Using SevenNet with SevenNet-0+D3(BJ), the defect formation energy and maximum shift of a host atom were calculated for each of 17 point defects in crystals that contain nitrogen, and the table records the results.

```
crystal    crystal structure                                      defect  defect formation energy (eV)  max. shift of a host atom (Å)
YSc2AlN4                 R3m                Al vacancy, cell of 31 atoms                         7.575                           0.16
Si3Ge3N8                Imm2  Ge vacancy (4-fold site), cell of 27 atoms                         7.109                           0.55
Y3Sc4N7                 C2/m   Y vacancy (site 1 of 2), cell of 41 atoms                         6.905                           0.22
Ca3BN3                P4/mmm  Ca vacancy (6-fold site), cell of 27 atoms                         5.595                           0.19
Al2GaInN4                 Cm           Ga interstitial, cell of 33 atoms                         5.359                           1.39
Ti3N2O3                 Cmcm   O vacancy (3-fold site), cell of 47 atoms                         5.001                           0.31
SiGe3N4O2                 P1  O vacancy (next to 2 Ge), cell of 29 atoms                         3.808                           0.29
AlN                 wurtzite            N interstitial, cell of 37 atoms                         3.494                           0.60
Si4SeN4O                  Cm            N interstitial, cell of 31 atoms                         3.376                           0.58
NaTaN2                  R-3m                Na vacancy, cell of 27 atoms                         2.727                           0.08
AlIn3N4                   Pm         In-on-Al antisite, cell of 32 atoms                         2.511                           0.25
YSc3AlN5                 R3m            N interstitial, cell of 31 atoms                         1.656                           0.58
BN                  wurtzite            H interstitial, cell of 37 atoms                         1.408                           0.36
Sc2InN3               I4/mmm            O interstitial, cell of 31 atoms                         0.774                           0.33
Ge3N4                 P6_3/m            H interstitial, cell of 29 atoms                         0.364                           0.29
SrN6                    Fddd            O interstitial, cell of 57 atoms                         0.273                           0.85
TiBrN                   Pmmn            H interstitial, cell of 25 atoms                        −0.110                           0.21
```

Sorting the crystals by maximum shift of a host atom left their defect formation energy values in no recognisable order.